The table below lists the band gap, electron affinity and ionisation energy of 10 single layers. All values were calculated with r2SCAN+rVV10 in VASP. All crystals had first been relaxed with PBE+D3(BJ), and these structures were then used for the calculations.

<table>
<tr><th>crystal</th><th>band gap (eV)</th><th>electron affinity (eV)</th><th>ionisation energy (eV)</th></tr>
<tr><td>ZrSe2</td><td>0.672</td><td>5.20</td><td>5.9</td></tr>
<tr><td>Sc2Te3</td><td>0.703</td><td>4.83</td><td>5.5</td></tr>
<tr><td>BiSb3Te6</td><td>1.004</td><td>4.18</td><td>5.2</td></tr>
<tr><td>Bi4Te4SeS</td><td>1.200</td><td>4.43</td><td>5.6</td></tr>
<tr><td>HfBrN</td><td>2.324</td><td>4.24</td><td>6.6</td></tr>
<tr><td>AgI</td><td>2.427</td><td>3.51</td><td>5.9</td></tr>
<tr><td>BiI3</td><td>2.894</td><td>3.84</td><td>6.7</td></tr>
<tr><td>As2O3</td><td>4.327</td><td>2.17</td><td>6.5</td></tr>
<tr><td>CdF2</td><td>4.500</td><td>4.76</td><td>9.3</td></tr>
<tr><td>MgCdCl4</td><td>4.898</td><td>3.40</td><td>8.3</td></tr>
</table>

The largest band gap in the table was found for MgCdCl4, at 4.898 eV, while the smallest band gap was that of ZrSe2, at 0.672 eV. I found that a larger band gap usually went together with a higher ionisation energy. BiSb3Te6 and ZrSe2 went against this. With 1.004 eV, BiSb3Te6 had a larger band gap than ZrSe2, which had 0.672 eV. Even so, the ionisation energy of BiSb3Te6, 5.2 eV, was lower than that of ZrSe2, 5.9 eV.